## The defect formation energy and maximum shift of a host atom of point defects in crystals that contain zirconium

For 9 point defects in crystals that contain zirconium we have calculated the defect formation energy and maximum shift of a host atom with PBEsol, using VASP, and the results are collected in the following table.

```json
[
  {"crystal": "ZrSe2", "crystal structure": "P2_1/c", "defect": "Zr vacancy, cell of 23 atoms", "defect formation energy (eV)": 5.800, "max. shift of a host atom (Å)": 0.797},
  {"crystal": "ZrHfO4", "crystal structure": "P-4m2", "defect": "Zr interstitial, cell of 25 atoms", "defect formation energy (eV)": 3.156, "max. shift of a host atom (Å)": 0.194},
  {"crystal": "ZrSiC2", "crystal structure": "P3m1", "defect": "Zr vacancy (site 2 of 3), cell of 35 atoms", "defect formation energy (eV)": 7.140, "max. shift of a host atom (Å)": 0.191},
  {"crystal": "ZrO2", "crystal structure": "Pnma", "defect": "O vacancy (2-fold site), cell of 23 atoms", "defect formation energy (eV)": 6.558, "max. shift of a host atom (Å)": 0.184},
  {"crystal": "ZrTiN2", "crystal structure": "Pmmn", "defect": "N vacancy (next to 4 Ti and 2 Zr), cell of 31 atoms", "defect formation energy (eV)": 3.127, "max. shift of a host atom (Å)": 0.143},
  {"crystal": "ZrTiNbN3", "crystal structure": "Imm2", "defect": "Ti vacancy, cell of 29 atoms", "defect formation energy (eV)": 2.831, "max. shift of a host atom (Å)": 0.131},
  {"crystal": "Zr4Al2CO", "crystal structure": "P-3m1", "defect": "C vacancy, cell of 31 atoms", "defect formation energy (eV)": 2.970, "max. shift of a host atom (Å)": 0.062},
  {"crystal": "Zr4AlInN2", "crystal structure": "P-6m2", "defect": "In vacancy, −2% biaxial strain in the (0001) plane, cell of 31 atoms", "defect formation energy (eV)": 2.780, "max. shift of a host atom (Å)": 0.036},
  {"crystal": "ZrHf2NbO8", "crystal structure": "Amm2", "defect": "Zr-on-Hf antisite, cell of 24 atoms", "defect formation energy (eV)": 0.291, "max. shift of a host atom (Å)": 0.031}
]
```

As a broad tendency, the crystals with the larger maximum shift of a host atom are also those with the higher defect formation energy, but the tendency admits exceptions. The tendency does not hold for the Zr vacancy in ZrSe2 and the Zr vacancy in ZrSiC2. Here the crystal with the larger maximum shift of a host atom, the Zr vacancy in ZrSe2 (0.797 Å against 0.191 Å), has the lower defect formation energy: 5.800 eV against 7.140 eV. All defects considered here are neutral. Their energies refer to exchange of atoms with the pure elements.